The table below lists the mean nearest-neighbour distance and elastic constant C33 of 14 crystals that contain gallium, as I calculated them with PET-MAD-S 1.6 in UPET.

| crystal | mean nearest-neighbour distance (Å) | C33 (GPa) |
|---|---|---|
| Al2GaIn2N5 (R3m) | 1.950 | 375 |
| ScAlGaN3 (I4mm) | 2.019 | 372 |
| BaGaAgF6 (P312) | 2.040 | 56 |
| Ga2CS (P3m1) | 2.066 | 156 |
| Ga2InSbN2 (P3m1) | 2.119 | 116 |
| Al3Ga2AsP4 (R3m) | 2.375 | 159 |
| GaIn2As2P (P3m1) | 2.513 | 124 |
| GaIn5SbP5 (P3m1) | 2.529 | 130 |
| GaIn3Sb2As2 (P3m1) | 2.622 | 106 |
| Al3Ga2InSb6 (P31m) | 2.678 | 102 |
| GaAgTe2 (I-42d) | 2.683 | 55 |
| GaInSb2 (P-4m2) | 2.717 | 66 |
| GaIn5Sb6 (P3m1) | 2.786 | 89 |
| K2Ga3Cd3 (R3m) | 2.955 | 69 |

Of the crystals listed, K2Ga3Cd3 has the largest mean nearest-neighbour distance (2.955 Å) and Al2GaIn2N5 the smallest mean nearest-neighbour distance (1.950 Å). Where the mean nearest-neighbour distance is larger, the elastic constant C33 tends to be lower. I note GaIn5SbP5 and BaGaAgF6 as one departure from the rule. The mean nearest-neighbour distance of GaIn5SbP5 (2.529 Å) is larger than that of BaGaAgF6 (2.040 Å), and still its elastic constant C33, 130 GPa, is higher than 56 GPa. A similar mean nearest-neighbour distance does not mean a similar elastic constant C33 here: ScAlGaN3 (2.019 Å) and BaGaAgF6 (2.040 Å) have an elastic constant C33 of 372 GPa and 56 GPa.